## Calculated density of states near the Fermi level and net spin moment per atom for films that contain iron

We calculated density of states near the Fermi level and net spin moment per atom for 12 films that contain iron. The method was LDA, and the program was CP2K 2026.2. The crystal structures were relaxed beforehand with PBE.

<table>
<tr><th>crystal</th><th>crystal structure</th><th>film</th><th>DOS within 0.2 eV of the Fermi level (states/eV per atom)</th><th>net moment per atom (μB)</th></tr>
<tr><td>FeB(001)</td><td>Pnma</td><td>8.0 Å</td><td>0.65</td><td>0.93</td></tr>
<tr><td>Fe4Ag(111)</td><td>–</td><td>8 Å, Ag at the surface</td><td>0.68</td><td>2.09</td></tr>
<tr><td>FeGe(10-10)</td><td>P6/mmm</td><td>5.7 Å</td><td>0.70</td><td>0.95</td></tr>
<tr><td>V3Al2Fe5(110)</td><td>–</td><td>10 Å, Al at the surface</td><td>0.78</td><td>0.00</td></tr>
<tr><td>Fe3Ge(111)</td><td>Cu3Au type</td><td>8.4 Å</td><td>0.78</td><td>1.75</td></tr>
<tr><td>FeCo(110)</td><td>CsCl type</td><td>4.0 Å</td><td>0.82</td><td>2.31</td></tr>
<tr><td>AlFe(110)</td><td>CsCl type</td><td>4.1 Å</td><td>0.92</td><td>1.14</td></tr>
<tr><td>Mn2FeSn(100)</td><td>Ama2</td><td>8.6 Å</td><td>0.98</td><td>2.25</td></tr>
<tr><td>Fe2Ni(001)</td><td>I4/mmm</td><td>5.6 Å</td><td>1.06</td><td>2.15</td></tr>
<tr><td>FeNi(11-20)</td><td>R-3m</td><td>5.0 Å</td><td>1.12</td><td>1.78</td></tr>
<tr><td>FeCu4(10-11)</td><td>R-3m</td><td>4.4 Å</td><td>1.27</td><td>0.00</td></tr>
<tr><td>FeNi6(100)</td><td>C2/m</td><td>4.1 Å</td><td>1.61</td><td>1.06</td></tr>
</table>

Knowing the net spin moment per atom of a crystal here says little about its density of states near the Fermi level.